Minimum direct gap and effective hole mass for crystals of two elements

The table gives minimum direct gap and effective hole mass for 13 crystals of two elements, calculated with AM05 in Quantum ESPRESSO 7.5. Mean atomic mass is not a calculated result. It follows from the formula.

| crystal | structure | minimum direct gap (eV) | hole mass (mₑ) | mean atomic mass (u) |
|---|---|---|---|---|
| InP | wurtzite | 0.67 | 0.15 | 73 |
| RuAs2 | Pnnm | 0.81 | 0.28 | 84 |
| GaP | wurtzite | 1.29 | 0.25 | 50 |
| AlAs | zinc blende | 1.85 | 0.23 | 51 |
| CaC2 | I4/mmm | 2.18 | 2.40 | 21 |
| ZnS | wurtzite | 2.20 | 0.43 | 49 |
| AlP | wurtzite | 2.30 | 0.44 | 29 |
| BP | wurtzite | 2.67 | 0.36 | 21 |
| Ta2O5 | Cmmm | 2.76 | 2.19 | 63 |
| SrO | rock salt | 3.34 | 0.83 | 52 |
| MgS | rock salt | 3.64 | 0.49 | 28 |
| MgO | rock salt | 4.56 | 0.84 | 20 |
| KN3 | R-3m | 4.61 | 2.38 | 20 |

On the whole, the effective hole mass is larger where the minimum direct gap is larger. MgS goes against this. Its minimum direct gap is larger than that of CaC2 (3.64 eV against 2.18 eV), yet its effective hole mass is smaller (0.49 mₑ against 2.40 mₑ). There is no steady trend in the effective hole mass across BP 0.36 mₑ, AlP 0.44 mₑ, GaP 0.25 mₑ, InP 0.15 mₑ, a series in which one element descends one group. Mean effective hole mass: 0.30 mₑ for the 4 crystals that contain phosphorus, 1.12 mₑ for the rest.